This table holds longitudinal speed of sound, Debye temperature and bulk modulus for 7 crystals of space group Cm. The calculations used PET-OMat-S as implemented in UPET.

| crystal | longitudinal speed of sound (km/s) | elastic Debye temperature (K) | bulk modulus (GPa) |
|---|---|---|---|
| Si6Ge3C | 7.0 | 519 | 87.2 |
| Si7GeSnC3 | 7.0 | 519 | 106.9 |
| ZrSi5Ge4C2 | 5.8 | 387 | 87.7 |
| Co4Ni2Ru | 5.7 | 470 | 177.2 |
| TaNbAs2 | 5.4 | 383 | 168.3 |
| Cd6Te5Se | 3.1 | 158 | 35.8 |
| Ge2Sn2TeSe3 | 3.0 | 177 | 29.6 |

Where the longitudinal speed of sound is higher, the Debye temperature is usually higher too. Compare ZrSi5Ge4C2 and Co4Ni2Ru. ZrSi5Ge4C2 has a higher longitudinal speed of sound (5.8 km/s, against 5.7 km/s for Co4Ni2Ru), but a lower Debye temperature (387 K, against 470 K). Of the crystals, 3 contain carbon. Their mean Debye temperature is 475 K, against 297 K for the others.